We report the elastic constant C11, maximum zone-centre phonon frequency without LO shift and formation energy of 14 crystals of space group P-3m1 that contain oxygen. The values were obtained from PBE calculations in VASP 6.6.1.

\begin{tabular}{lrrr}
\hline
crystal & C11 (GPa) & max. phonon at Γ, no LO shift (cm⁻¹) & formation energy (eV/atom) \\
\hline
CsAu3O2 & 20 & 528 & -0.4546 \\
NaAu3O2 & 26 & 523 & -0.2576 \\
CsAg3O2 & 27 & 495 & -0.4545 \\
Sr2CaO3 & 166 & 454 & -2.7918 \\
GaInCu2O4 & 172 & 692 & -1.1855 \\
ScInCu2O4 & 183 & 699 & -1.7591 \\
LaYGa2O6 & 193 & 699 & -2.6541 \\
ScGaCu2O4 & 199 & 713 & -1.8297 \\
ScAlCu2O4 & 214 & 732 & -2.1620 \\
LaScAl2O6 & 215 & 821 & -3.1055 \\
Ga2O3 & 227 & 517 & -1.6892 \\
Gd2O3 & 227 & 454 & -3.4447 \\
ScIn3O6 & 229 & 593 & -1.9593 \\
Y2O3 & 242 & 485 & -3.5430 \\
\hline
\end{tabular}

Y2O3 shows the highest elastic constant C11, 242 GPa. At the other end, CsAu3O2 has the lowest elastic constant C11, 20 GPa. A higher elastic constant C11 generally goes with a lower formation energy, although not in every case. The tendency does not hold for Ga2O3 and Sr2CaO3. Although Ga2O3 has a higher elastic constant C11, 227 GPa compared with 166 GPa, its formation energy of -1.6892 eV/atom is higher than the -2.7918 eV/atom of Sr2CaO3.